Calculations with r2SCAN in VASP provided the density and volume per atom for the 17 crystals that contain titanium in the following table. From the formula alone follows the mean atomic mass, so this column is not a calculated result.

| crystal | structure | density (g/cm³) | mean atomic mass (u) | volume per atom (Å³) |
|---|---|---|---|---|
| TiTa7Al2C6 | P3m1 | 11.8 | 90.0 | 12.719 |
| Hf3TiO8 | Pm-3m | 9.6 | 59.3 | 10.306 |
| SrTiGa2Pt2 | Imm2 | 9.4 | 110.8 | 19.587 |
| HfTiW2O8 | P2/m | 8.8 | 60.2 | 11.404 |
| LuTi2BiO6 | P4/mmm | 8.0 | 57.6 | 11.921 |
| Ti2TaNbV2N6 | C2 | 7.9 | 46.3 | 9.697 |
| TiMo2 | cubic Laves | 7.9 | 79.9 | 16.848 |
| HfTiO4 | P-4m2 | 7.7 | 48.4 | 10.375 |
| Ti3PbB | Pm-3m | 7.4 | 72.3 | 16.323 |
| HfTi2WO8 | Pm | 7.2 | 48.8 | 11.200 |
| TiMoCN | Pm | 7.0 | 42.5 | 10.078 |
| Ti2NbN3 | Pmmn | 6.4 | 38.4 | 9.943 |
| BaLaTiAlO6 | F-43m | 6.3 | 44.7 | 11.815 |
| KTi2BiO6 | Fm-3m | 6.2 | 44.0 | 11.834 |
| ZrTi2NbSi8 | Amm2 | 4.7 | 42.0 | 14.984 |
| Ti2C | Fd-3m | 4.5 | 35.9 | 13.380 |
| TiO2 | P4_12_12 | 1.8 | 26.6 | 24.336 |

Among these crystals, the highest density belongs to TiTa7Al2C6, at 11.8 g/cm³, and the lowest to TiO2, at 1.8 g/cm³. On the whole, the density follows the mean atomic mass, with a higher mean atomic mass usually accompanied by a higher density. For TiMo2 and Hf3TiO8, the tendency is reversed. Although TiMo2 has the higher mean atomic mass (79.9 u against 59.3 u), its density of 7.9 g/cm³ is lower than that of Hf3TiO8, 9.6 g/cm³. With a volume per atom of 16.848 Å³, against 10.306 Å³ for Hf3TiO8, TiMo2 ends up less dense even though its atoms weigh more. Ti3PbB and LuTi2BiO6 also depart from the tendency. The mean atomic mass of Ti3PbB is higher (72.3 u versus 57.6 u), but its density of 7.4 g/cm³ is lower than the 8.0 g/cm³ of LuTi2BiO6. Although its atoms are heavier, Ti3PbB is the less dense of the two because they take up more room, 16.323 Å³ per atom against 11.921 Å³ for LuTi2BiO6.